We calculated the elastic constant C44 and density of 11 crystals of space group P4/mmm that contain nitrogen with PET-OMat-S, using UPET. The results are collected in the table.

| crystal | C44 (GPa) | density (g/cm³) |
|---|---|---|
| Mg6Zn2AlN | 1 | 2.442 |
| Mg6Zn2GaN | 7 | 2.883 |
| Mg6Zn2BN | 30 | 2.888 |
| BaNa2BrN | 18 | 3.557 |
| YAl7N8 | 213 | 4.267 |
| ScAl2InN4 | 170 | 5.276 |
| Mn6Cd2CN | 45 | 7.511 |
| VRuN2 | 49 | 7.936 |
| TiTaNb2N4 | 51 | 9.145 |
| HfVCN | 163 | 9.841 |
| Lu3InN4 | 119 | 10.816 |

Crystals with a higher elastic constant C44 mostly have a higher density as well. The tendency does not hold for YAl7N8 and TiTaNb2N4. With 213 GPa against 51 GPa, YAl7N8 has the higher elastic constant C44, but with 4.267 g/cm³ against 9.145 g/cm³, its density is lower.